Listed below are 10 films with (010) faces with their ionisation energy, electron affinity and minimum direct gap, calculated in GPAW 26.7.0 at the LDA level. The structures used here come from a prior relaxation with PBEsol.

| crystal | crystal structure | film | ionisation energy (eV) | electron affinity (eV) | minimum direct gap (eV) |
|---|---|---|---|---|---|
| SrF2(010) | Pnma | 7.5 Å | 7.65 | 1.5 | 6.175 |
| ZrTiPb2O6(010) | Amm2 | 8.0 Å | 5.73 | 3.1 | 2.731 |
| MgZn2CdTe4(010) | Cm | 8.8 Å | 5.58 | 3.8 | 1.793 |
| Bi2Se3(010) | Pnma | 4.1 Å | 5.53 | 4.6 | 1.054 |
| Al3InAs4(010) | Cm | 6.1 Å | 5.36 | 5.0 | 0.382 |
| Ga3InSb2AsP(010) | Cm | 4.2 Å | 5.13 | 3.8 | 1.587 |
| In2SbAs(010) | Cm | 6.7 Å | 4.83 | 4.6 | 0.504 |
| GeSnTe2(010) | Cm | 4.3 Å | 4.52 | 4.0 | 0.727 |
| CsGaSe3(010) | P2_1/c | 19.2 Å | 4.50 | 2.8 | 1.723 |
| ScAlN2(010) | Pmmn | 6.5 Å | 4.30 | 3.2 | 1.135 |

Across the table, the electron affinity mostly decreases as the minimum direct gap increases. MgZn2CdTe4(010) and ScAlN2(010) depart from this tendency. The minimum direct gap of MgZn2CdTe4(010) is larger (1.793 eV against 1.135 eV), but its electron affinity is larger (3.8 eV against 3.2 eV). For the 3 crystals that contain indium, the mean electron affinity is 4.5 eV. The remaining entries average 3.3 eV. The electron affinity ranges from 1.5 eV for SrF2(010) to 5.0 eV for Al3InAs4(010).